Calculated density and effective electron mass for crystals that contain boron

For 11 crystals that contain boron, the density and effective electron mass were calculated with r2SCAN+D3(BJ) using the unnamed plane-wave code, and the results are collected in the table below. Note the mean atomic mass column: it comes straight from the formula rather than from the calculations.

```
crystal      structure  mean atomic mass (u)  density (g/cm³)  electron mass (mₑ)
GaAg2BSe4          I-4                    77             5.89               0.132
GaAg2BSe3S          P1                    71             5.69               0.166
GaAg2BSe2S2         C2                    65             5.40               0.179
AlBPN            P-6m2                    21             2.20               0.232
InBPN            P-6m2                    43             4.08               0.267
B6Sb5P            P31m                    59             5.88               0.293
AlGa2BN4          Pmm2                    29             4.03               0.300
BSbO4         I4_1/amd                    33             6.10               0.303
GaBP2               Cm                    36             3.86               0.310
LiGeBO4            I-4                    22             3.72               0.580
Al2GaB3N6        P-6m2                    20             2.66               0.867
```

Of the crystals in the table, Al2GaB3N6 has the largest effective electron mass (0.867 mₑ) and GaAg2BSe4 the smallest effective electron mass (0.132 mₑ). As the effective electron mass becomes larger, the mean atomic mass mostly becomes lower, with some exceptions.

GaBP2 and AlBPN go against this tendency. The effective electron mass is larger for GaBP2 (0.310 mₑ) than for AlBPN (0.232 mₑ), whereas the mean atomic mass of GaBP2, 36 u, is higher than that of AlBPN, 21 u. The mean effective electron mass is 0.159 mₑ among the 3 crystals that contain selenium and 0.394 mₑ among the remainder.